### The maximum zone-centre phonon frequencies without LO shift of crystals that contain rhenium

We calculate the maximum zone-centre phonon frequencies without LO shift of 12 crystals that contain rhenium with MACE-MPA-0, using MACE, and collect the values in the table below. Unlike the other values, the mean atomic mass follows from the formula and requires no calculation.

```
crystal	mean atomic mass (u)	max. phonon at Γ, no LO shift (cm⁻¹)
HfTaZnRe (F-43m)	152.8	157
InAgPdRe (F-43m)	128.8	164
CoRe6Mo (P-6m2)	159.0	180
Cr3Re7 (P3m1)	145.9	215
K2ReBr3Cl3 (R3m)	67.8	299
AlCuRe2 (Pmmm)	115.7	303
Mg4GaRe (F-43m)	58.9	495
ReO3 (ReO3 type)	58.6	697
ReMoO5 (Cc)	51.7	709
LiRePb2O6 (Fm-3m)	70.4	795
CrReO4 (Immm)	50.4	817
Re3MoO12 (Pmmm)	52.9	839
```

The maximum zone-centre phonon frequency without LO shift is highest for Re3MoO12, at 839 cm⁻¹, and lowest for HfTaZnRe, at 157 cm⁻¹. On the whole, the maximum zone-centre phonon frequency without LO shift falls as the mean atomic mass rises, with some exceptions. An exception is LiRePb2O6: its mean atomic mass of 70.4 u is higher than that of Mg4GaRe (58.9 u), while its maximum zone-centre phonon frequency without LO shift of 795 cm⁻¹ is higher than that of Mg4GaRe (495 cm⁻¹).